Table of distance to the site's neighbours and change in volume per atom for point defects in crystals that contain silicon

We list 11 point defects in crystals that contain silicon in the table below. Each row shows the distance to the site's neighbours and change in volume per atom of one crystal. These values were computed with PBE in the unnamed code.

| crystal | crystal structure | defect | mean distance to neighbours (Å) | change in volume (%) |
|---|---|---|---|---|
| SiO2 | P1 | B-doped, cell of 48 atoms | 1.473 | -2.5 |
| SiC | P6_3mc | 16.7% P | 1.855 | -1.1 |
| Si7GeC8 | R3m | 4.17% N | 1.957 | -0.3 |
| Si7Ge | P-43m | 12.5% Ga | 2.399 | 0.0 |
| MoSiC2 | P3m1 | 5.56% Nb | 2.108 | 0.3 |
| SiGe3Sn2 | P3m1 | Sb-doped, cell of 36 atoms | 2.832 | 0.4 |
| SnSiO4 | C222_1 | N-doped, cell of 24 atoms | 1.750 | 0.9 |
| Si5Ge4Sn | Imm2 | Sb-doped, cell of 50 atoms | 2.664 | 1.0 |
| Si5Ge3SnC3 | Cm | Sb-doped, cell of 24 atoms | 2.516 | 2.3 |
| SiGe11 | Cm | Sb-doped, cell of 24 atoms | 2.673 | 3.3 |
| Co3RuSi4 | R3 | 25% Bi | 2.896 | 20.2 |

In most cases, the crystal with the larger change in volume per atom also has the larger distance to the site's neighbours. N-doped SnSiO4 and Si7Ge with 12.5% Ga form an exception. N-doped SnSiO4 has the larger change in volume per atom of the two, with 0.9 % against 0.0 %. Its distance to the site's neighbours, however, is smaller, with 1.750 Å against 2.399 Å. The comparison of Sb-doped Si5Ge3SnC3 with Sb-doped SiGe3Sn2 also runs against the tendency. The change in volume per atom is 2.3 % for Sb-doped Si5Ge3SnC3 and 0.4 % for Sb-doped SiGe3Sn2, so it is larger for Sb-doped Si5Ge3SnC3. The distance to the site's neighbours is 2.516 Å for Sb-doped Si5Ge3SnC3 and 2.832 Å for Sb-doped SiGe3Sn2, so it is smaller for Sb-doped Si5Ge3SnC3.